Maximum atomic spin moment and density of states near the Fermi level for point defects in crystals that contain cobalt

The following maximum atomic spin moment and density of states near the Fermi level of 15 point defects in crystals that contain cobalt come from calculations I ran in GPAW 26.7.0 with PBE. Structural relaxation was done separately, with PBEsol, before these runs.

| crystal | crystal structure | defect | max. spin moment of an atom (μB) | DOS within 0.4 eV of the Fermi level (states/eV per atom) |
|---|---|---|---|---|
| CoNiPd | P3m1 | 25% Mn | 3.2 | 1.119 |
| Mn2Co21B6 | Fm-3m | Pd-doped, cell of 29 atoms | 2.5 | 1.099 |
| Co3Ir | P-6m2 | 25% Mn | 2.2 | 1.211 |
| Co2Ir | CdI2 type | Co-on-Ir antisite, cell of 27 atoms | 1.7 | 1.304 |
| Co | fcc | Ru-doped, cell of 27 atoms | 1.7 | 1.264 |
| CoCu3 | Cmcm | 16.7% Au | 1.6 | 0.711 |
| TaCo4Mo | F-43m | Co-on-Mo antisite, cell of 24 atoms | 1.4 | 1.502 |
| CoRuSi | P-62m | 16.7% Ni | 1.1 | 1.059 |
| TaCo2 | P6_3/mmc | 12.5% Fe | 1.0 | 1.315 |
| CoB | Pnma | 25% Fe | 0.9 | 0.545 |
| Al4Co2NiAg | Pmmm | 25% Au | 0.7 | 0.439 |
| Al2CoNi | P4/mmm | 25% Pt | 0.6 | 0.482 |
| Co2Ge | Pnma | 25% As | 0.6 | 0.960 |
| ZrCoH3 | Cmcm | 25% Ni | 0.6 | 0.390 |
| Al2CoAg | P4/mmm | 25% Ge, −2.4% biaxial strain in the (001) plane | 0.5 | 0.453 |

On the whole, the maximum atomic spin moment rises with the density of states near the Fermi level, though not for every pair. The Co-on-Mo antisite in TaCo4Mo goes against this. Its density of states near the Fermi level is higher than that of CoNiPd with 25% Mn (1.502 states/eV per atom against 1.119 states/eV per atom), yet its maximum atomic spin moment is smaller (1.4 μB against 3.2 μB). The maximum atomic spin moment ranges from 0.5 μB for Al2CoAg with 25% Ge to 3.2 μB for CoNiPd with 25% Mn. Averaged over the 3 crystals that contain aluminium, the maximum atomic spin moment is 0.6 μB. For the rest it is 1.5 μB.